The density, mean nearest-neighbour distance and formation energy of 7 crystals that contain tungsten follow. They were calculated with VASP, using PBE+D3(BJ). Unlike the other columns, the mean atomic mass follows from the formula.

| crystal | density (g/cm³) | mean atomic mass (u) | mean nearest-neighbour distance (Å) | formation energy (eV/atom) |
|---|---|---|---|---|
| VW3Te2Se6 (Pm) | 8.86 | 110.96 | 2.547 | −0.4513 |
| VW3Se6S2 (Pm) | 8.31 | 95.03 | 2.469 | −0.6696 |
| W3MoSeS7 (P3m1) | 7.45 | 79.24 | 2.416 | −0.9171 |
| WMoTeS3 (P-6m2) | 7.38 | 83.93 | 2.487 | −0.7375 |
| ReW2MoS8 (Pmm2) | 7.27 | 75.53 | 2.396 | −0.8233 |
| WMoSeS3 (P3m1) | 7.03 | 75.82 | 2.425 | −0.8888 |
| WSe3 (ReO3 type) | 5.92 | 105.19 | 2.453 | 0.3038 |

The mean nearest-neighbour distance and the mean atomic mass tend to rise together. A larger mean nearest-neighbour distance usually comes with a higher mean atomic mass. An exception: WMoTeS3 has a larger mean nearest-neighbour distance than WSe3 (2.487 Å against 2.453 Å). Its mean atomic mass is lower all the same (83.93 u against 105.19 u). VW3Te2Se6 has the largest mean nearest-neighbour distance in the table, 2.547 Å. ReW2MoS8 has the smallest mean nearest-neighbour distance, 2.396 Å.